This table holds calculated minimum direct gap, electron affinity and ionisation energy for 8 films that contain oxygen. The method was PBE0@PBE, run in GPAW 26.7.0. All structures had first been relaxed with PBE.

```
crystal,crystal structure,film,minimum direct gap (eV),electron affinity (eV),ionisation energy (eV)
KIO4(001),I4_1/a,13.0 Å,5.3,4.238,9.53
LaYO3(010),P2_1/m,7.6 Å,5.2,0.818,5.88
AlGaO3(11-20),R-3,7.4 Å,4.7,4.104,8.79
Ta2O5(010),Pmmn,19.7 Å,4.6,3.661,7.23
ZrO2(010),P2_1/c,10.5 Å,4.2,0.979,5.22
NbSi2BiO8(100),I-4m2,10.3 Å,4.1,3.706,7.80
In2O3(0001),–,"10 Å, In at the surface",3.4,4.583,7.98
MgZnO2(11-20),R-3m,4.6 Å,2.6,3.527,6.12
```

Crystals with a higher ionisation energy mostly have a larger electron affinity as well. KIO4(001) and In2O3(0001) break the tendency. With 9.53 eV, the ionisation energy of KIO4(001) is higher than the 7.98 eV of In2O3(0001). Its electron affinity, 4.238 eV, is smaller than the 4.583 eV of In2O3(0001). The ionisation energy ranges from 5.22 eV for ZrO2(010) to 9.53 eV for KIO4(001).